# Calculated defect formation energy, maximum shift of a host atom and outward shift of the neighbours for point defects in crystals that contain aluminium

The table below lists the defect formation energy, maximum shift of a host atom and outward shift of the neighbours of 11 point defects in crystals that contain aluminium, which I calculated with PBE in GPAW 26.7.0.

| crystal | crystal structure | defect | defect formation energy (eV) | max. shift of a host atom (Å) | mean outward shift of neighbours (Å) |
|---|---|---|---|---|---|
| Al3InN4 | Pm-3m | Al-on-In antisite, cell of 32 atoms | -4.93 | 0.12 | -0.1 |
| AlGeAsSe | P4/mmm | As-on-Se antisite, cell of 32 atoms | 0.63 | 0.07 | -0.1 |
| Al2CdSe4 | spinel | Cd vacancy, cell of 27 atoms | 2.76 | 0.07 | 0.0 |
| Ta3Al5 | Pmmm | Al vacancy (site 2 of 4), cell of 31 atoms | 1.47 | 0.12 | 0.0 |
| Al2Ru | I4/mmm | Ru vacancy, cell of 26 atoms | 2.80 | 0.07 | 0.0 |
| Ba3AlAs3 | Cmce | As vacancy (next to 1 Al), cell of 27 atoms | 2.97 | 0.16 | 0.0 |
| TiNb3Al2C2 | P3m1 | Al vacancy (next to 6 Al and 6 Nb), cell of 31 atoms | 3.24 | 0.08 | 0.0 |
| AlWBi | I4mm | Bi-on-W antisite, cell of 27 atoms | 2.45 | 0.13 | 0.1 |
| Ga3AlAs4 | Amm2 | As-on-Ga antisite (site 1 of 2), cell of 32 atoms | 1.91 | 0.15 | 0.1 |
| Al2AsP | R3m | Al-on-P antisite (site 2 of 2), cell of 32 atoms | 3.96 | 0.16 | 0.1 |
| AlInCdO4 | R3m | In vacancy, cell of 27 atoms | 8.01 | 0.29 | 0.2 |

There was a general tendency for a larger outward shift of the neighbours to go with a larger maximum shift of a host atom. The Cd vacancy in Al2CdSe4 and the Al-on-In antisite in Al3InN4 did not fit this. The outward shift of the neighbours of the Cd vacancy in Al2CdSe4 was larger (0.0 Å against -0.1 Å), but its maximum shift of a host atom was smaller, 0.07 Å against 0.12 Å. The comparison of the Bi-on-W antisite in AlWBi with the As vacancy in Ba3AlAs3 was one more case that did not follow the trend. The outward shift of the neighbours was larger for the Bi-on-W antisite in AlWBi, at 0.1 Å compared with 0.0 Å for the As vacancy in Ba3AlAs3, yet the maximum shift of a host atom of the Bi-on-W antisite in AlWBi was smaller, at 0.13 Å compared with 0.16 Å.

The defects were neutral, and their energies were for atoms exchanged with the pure elements.